Listed in the table are the formation energy and bulk modulus of 9 crystals that contain barium, computed with PET-OMAD-S using the UPET code.

<table>
<tr><th>crystal</th><th>structure</th><th>formation energy (eV/atom)</th><th>bulk modulus (GPa)</th></tr>
<tr><td>Ba3Sr</td><td>Fm-3m</td><td>0.00</td><td>9.02</td></tr>
<tr><td>K2Ba3SrCa2</td><td>R3m</td><td>0.10</td><td>10.49</td></tr>
<tr><td>Ba3ZnCd2</td><td>P-3m1</td><td>−0.22</td><td>23.04</td></tr>
<tr><td>BaLi2Ga2</td><td>I4/mmm</td><td>−0.29</td><td>26.60</td></tr>
<tr><td>Ba2SrHg3</td><td>P-3m1</td><td>−0.55</td><td>27.61</td></tr>
<tr><td>BaLiSb</td><td>P6_3/mmc</td><td>−0.95</td><td>30.83</td></tr>
<tr><td>Ba2HgH6</td><td>I4/mmm</td><td>−0.33</td><td>33.57</td></tr>
<tr><td>Ba2Mg4Bi3As</td><td>Cm</td><td>−0.70</td><td>35.55</td></tr>
<tr><td>Ba2HfSe4</td><td>I4/mmm</td><td>−1.74</td><td>51.19</td></tr>
</table>

If you sort the table by bulk modulus, you will find that a higher bulk modulus generally means a lower formation energy. K2Ba3SrCa2 and Ba3Sr are an example that does not fit. Although the bulk modulus of K2Ba3SrCa2 is higher (10.49 GPa, versus 9.02 GPa for Ba3Sr), its formation energy is higher (0.10 eV/atom, versus 0.00 eV/atom). The formation energy ranges from −1.74 eV/atom for Ba2HfSe4 up to 0.10 eV/atom for K2Ba3SrCa2.